This table covers 7 films with (010) faces that contain oxygen. Its columns give the minimum direct gap, electron affinity, surface energy and ionisation energy. The numbers come from PBE calculations run in the unnamed code.

```
crystal         crystal structure    film  minimum direct gap (eV)  electron affinity (eV)  surface energy (J/m²)  ionisation energy (eV)
ScTaO4(010)                  C2/c   5.4 Å                     3.70                     2.7                   0.96                   6.401
Li2PdO2(010)                 Immm   5.7 Å                     1.39                     3.1                   0.62                   4.202
TaNbO5(010)                P2_1/m   7.7 Å                     2.98                     4.0                   0.59                   6.511
ScAl2InO6(010)             P2_1/c   7.7 Å                     1.61                     4.3                   0.98                   5.869
SnSiO4(010)                  Cmmm  16.3 Å                     1.44                     5.8                   1.08                   7.128
GeSnO4(010)                  Cmmm  10.0 Å                     0.89                     6.3                   0.99                   7.158
Ag2O3(010)                   Fdd2  12.9 Å                     0.34                     6.4                   0.98                   6.621
```

Which crystal has the largest minimum direct gap? The answer is ScTaO4(010), with 3.70 eV. The smallest minimum direct gap is found for Ag2O3(010), with 0.34 eV. The electron affinity and the minimum direct gap tend to move in opposite directions. Where the electron affinity is larger, the minimum direct gap is usually smaller. A few crystals may not follow this. Here is one exception. The electron affinity of ScAl2InO6(010) is 4.3 eV, and that of Li2PdO2(010) is 3.1 eV. So ScAl2InO6(010) has the larger electron affinity. But the minimum direct gap of ScAl2InO6(010) is larger: 1.61 eV, compared with 1.39 eV for Li2PdO2(010).